**Results for crystals that contain thorium: volume per atom and density**

The following table holds volume per atom and density of 16 crystals that contain thorium, as computed with r2SCAN in the unnamed code.

| crystal | structure | volume per atom (Å³) | density (g/cm³) |
|---|---|---|---|
| ThCo2H2 | P6/mmm | 11.1 | 10.55 |
| ThReB4 | Cmmm | 11.2 | 11.45 |
| ThNi2P2 | P4/nmm | 15.1 | 9.04 |
| ThCu2Si2 | I4/mmm | 16.5 | 8.35 |
| ThNi2Ge2 | P4/nmm | 16.6 | 9.91 |
| Th3YN4 | Pm-3m | 16.7 | 10.44 |
| ThIr5 | P6/mmm | 17.6 | 18.75 |
| Th3HfPd12 | P-3m1 | 17.8 | 12.56 |
| ThGa2Ru2 | I4/mmm | 18.2 | 10.45 |
| ThMn2 | P6_3/mmc | 20.3 | 9.32 |
| ThLa2Cd3Ir3 | Amm2 | 22.9 | 11.49 |
| Th3ScAs4 | Pm-3m | 26.1 | 8.27 |
| ThSi2 | fluorite | 26.4 | 6.05 |
| ThLaZn | Ima2 | 27.5 | 8.77 |
| Th2BiPTe2 | P-4m2 | 28.9 | 9.17 |
| ThPb | CsCl type | 30.4 | 11.99 |

ThPb has the largest volume per atom in the table, at 30.4 Å³, and ThCo2H2 the smallest, at 11.1 Å³. For this set, knowing the density tells us little about the volume per atom. We compute density as mean atomic mass over volume per atom. For a mass in u and a volume in Å³, the factor 1.6605 converts the result to g/cm³. ThMn2 matches Th2BiPTe2 closely in density (9.32 g/cm³ against 9.17 g/cm³) but not in volume per atom, where it has 20.3 Å³ against 28.9 Å³.